The table below lists the electron affinity, surface energy, mean nearest-neighbour distance and ionisation energy of 8 films with (010) faces, all calculated with PBE in VASP 6.6.1.

```
crystal	crystal structure	film	electron affinity (eV)	surface energy (J/m²)	mean nearest-neighbour distance (Å)	ionisation energy (eV)
BaSnS2(010)	P2_1/c	6.2 Å	1.9	0.2	2.7037	3.9
Sc3In2N5(010)	Immm	6.9 Å	2.8	0.9	2.2449	4.0
Na2Te(010)	Pnma	7.2 Å	2.9	0.3	3.0289	4.5
Mg3SnPb2Se6(010)	C2/m	12.4 Å	3.5	0.4	2.6966	4.4
Na2MnCl4(010)	Pbam	12.0 Å	3.6	0.2	2.5838	5.7
Pb3TeSe2(010)	C2/m	13.4 Å	4.0	0.2	2.9498	4.7
SnSiO4(010)	Cmmm	9.8 Å	5.8	1.1	1.8637	7.0
Au2O3(010)	Fdd2	6.5 Å	6.4	1.1	1.9816	6.6
```

Sort the crystals by mean nearest-neighbour distance, and their surface energies mostly run the other way. The trend does not hold for Na2Te(010) and BaSnS2(010). The mean nearest-neighbour distance of Na2Te(010) (3.0289 Å) exceeds that of BaSnS2(010) (2.7037 Å), while the surface energy of Na2Te(010) (0.3 J/m²) is higher than the 0.2 J/m² of BaSnS2(010).